# Calculated values: density of states near the Fermi level, density and formation energy of crystals that contain sulfur

The following table gives calculated density of states near the Fermi level, density and formation energy for 12 crystals that contain sulfur. The calculations used rev-vdW-DF2 as implemented in VASP 6.6.1.

| crystal | structure | DOS within 0.2 eV of the Fermi level (states/eV per atom) | density (g/cm³) | formation energy (eV/atom) |
|---|---|---|---|---|
| Re2TeSe2S | P3m1 | 0.83 | 9.3 | −0.0748 |
| ReSnTe2S2 | P3m1 | 0.75 | 7.4 | −0.0760 |
| VWSeS3 | P3m1 | 0.38 | 6.3 | −0.8959 |
| VWS4 | Cm | 0.51 | 5.8 | −0.9964 |
| CdCu2PbS4 | P4mm | 0.45 | 5.6 | −0.1564 |
| Nb2CS2 | R-3m | 0.31 | 5.5 | −1.0503 |
| TaNbPdS6 | Cm | 0.16 | 5.5 | −0.9848 |
| VSnSe3S | P3m1 | 0.56 | 5.4 | −0.4920 |
| GeSb2S4 | R-3m | 0.39 | 4.7 | −0.1510 |
| NbSnS4 | P-3m1 | 0.38 | 4.5 | −0.7998 |
| Ge2SeS3 | P3m1 | 0.17 | 4.3 | −0.2668 |
| Mg2CdGeS4 | Cm | 0.02 | 3.9 | −1.0342 |

Crystals with a higher density of states near the Fermi level generally have a higher density as well. One departure from the trend concerns VSnSe3S and VWSeS3. The density of states near the Fermi level is 0.56 states/eV per atom for VSnSe3S and 0.38 states/eV per atom for VWSeS3, while the density is 5.4 g/cm³ and 6.3 g/cm³ respectively, so the density of VSnSe3S is lower.

Another counterexample is NbSnS4, whose density of states near the Fermi level is higher than that of TaNbPdS6 (0.38 states/eV per atom against 0.16 states/eV per atom), while its density, at 4.5 g/cm³, is lower than the 5.5 g/cm³ of TaNbPdS6. The 3 crystals that contain germanium have a mean density of 4.3 g/cm³. For the others, the mean is 6.1 g/cm³.